Results for crystals that contain hafnium: mean nearest-neighbour distances

Below are mean nearest-neighbour distances for 16 crystals that contain hafnium, as obtained from calculations with PET-OMat-S in UPET. The mean atomic mass is not a calculated result. It follows from the chemical formula.

| crystal | mean nearest-neighbour distance (Å) | mean atomic mass (u) |
|---|---|---|
| HfSiO4 (I4_1/amd) | 1.7201 | 45.10 |
| HfSi3O8 (P2/m) | 1.8308 | 32.56 |
| HfTiO4 (I4_1/a) | 1.9060 | 48.39 |
| Hf3TiO8 (Immm) | 2.0294 | 59.28 |
| ZrHf2TiO8 (Cmmm) | 2.0357 | 52.01 |
| ZrHfO4 (Pc) | 2.0745 | 55.62 |
| SrHfO3 (R-3c) | 2.1808 | 62.82 |
| ZrHf3C2N2 (C2/m) | 2.2835 | 84.84 |
| HfNi4AsP (Cmmm) | 2.3348 | 74.17 |
| ZrHf2NiSi4 (Pm) | 2.4962 | 77.40 |
| ZrHfSn2S8 (C222) | 2.5526 | 63.63 |
| HfNbGe4 (F222) | 2.6898 | 93.65 |
| Zr2Hf2CuAu (C2/m) | 2.9103 | 133.32 |
| Hf3Cu (Cu3Au type) | 3.0219 | 149.75 |
| Zr4Hf8Al3Ga (Fmm2) | 3.0283 | 121.47 |
| ZrHf2Al (Pmm2) | 3.0371 | 118.80 |

The largest mean nearest-neighbour distance in the table belongs to ZrHf2Al (3.0371 Å), the smallest to HfSiO4 (1.7201 Å). Crystals with a larger mean nearest-neighbour distance tend to have a higher mean atomic mass as well.

Compared with ZrHf3C2N2, ZrHfSn2S8 has a larger mean nearest-neighbour distance (2.5526 Å against 2.2835 Å) but a lower mean atomic mass (63.63 u against 84.84 u), contrary to the tendency. Likewise, ZrHf2Al has a larger mean nearest-neighbour distance than Zr2Hf2CuAu (3.0371 Å against 2.9103 Å) and yet a mean atomic mass that is lower (118.80 u against 133.32 u).